# Shear modulus and mean nearest-neighbour distance for a set of crystals that contain niobium

For 7 crystals that contain niobium, we calculated the shear modulus and mean nearest-neighbour distance with PET-OMAD-S, using UPET. The results are collected in the table.

| crystal | structure | shear modulus (GPa) | mean nearest-neighbour distance (Å) |
|---|---|---|---|
| NbMoN2 | P6_3/mmc | 211 | 2.162 |
| NbW2CN2 | P-6m2 | 204 | 2.184 |
| Hf2Ta2NbC5 | Imm2 | 164 | 2.231 |
| TiNb3N4 | Pm-3m | 146 | 2.174 |
| NbWSi4 | Cmmm | 138 | 2.641 |
| NbVMo2 | F-43m | 59 | 2.703 |
| TaNbBi2 | Imm2 | 43 | 2.844 |

In most cases, the crystals whose shear modulus is higher are those whose mean nearest-neighbour distance is smaller. NbW2CN2 and TiNb3N4 go against this tendency. The shear modulus is 204 GPa for NbW2CN2 and 146 GPa for TiNb3N4, so it is higher for NbW2CN2, but the mean nearest-neighbour distance of NbW2CN2 is larger: 2.184 Å compared with 2.174 Å.

The highest shear modulus in the table belongs to NbMoN2 and the lowest shear modulus to TaNbBi2. If you split the table into the 3 crystals that contain nitrogen and the rest, the mean shear modulus is 187 GPa for the first group and 101 GPa for the second.